**Net spin moment per atom and surface energy for a set of films with (100) faces**

The table lists the net spin moment per atom and surface energy of 8 films with (100) faces. All values were calculated with PBE in Quantum ESPRESSO.

```
crystal,crystal structure,film,net moment per atom (μB),surface energy (J/m²)
TiVO4(100),I-4m2,5.6 Å,0.130,0.48
CaMnO3(100),Pnma,8.0 Å,0.600,0.96
TiAu3(100),I4/mmm,4.3 Å,0.157,1.06
Sr2HfRuO6(100),I4/m,8.5 Å,0.200,1.16
ZrCoH3(100),Cmcm,5.3 Å,0.116,1.83
FeCoPd(100),I4mm,7.2 Å,1.739,1.88
MnCoSi(100),Pnma,11.4 Å,1.303,2.16
Fe2Ru(100),Fmmm,7.2 Å,1.837,2.53
```

The largest net spin moment per atom here is 1.837 μB, for Fe2Ru(100). The smallest is 0.116 μB, for ZrCoH3(100). In this table, the net spin moment per atom tends to be larger where the surface energy is higher.

ZrCoH3(100) and CaMnO3(100) do not fit the tendency. The surface energy is 1.83 J/m² for ZrCoH3(100) and 0.96 J/m² for CaMnO3(100). The net spin moment per atom is 0.116 μB for ZrCoH3(100) and 0.600 μB for CaMnO3(100), so the net spin moment per atom of ZrCoH3(100) is smaller. Split the table into the 3 crystals that contain oxygen and the rest. The mean net spin moment per atom is 0.310 μB for the first group and 1.030 μB for the second.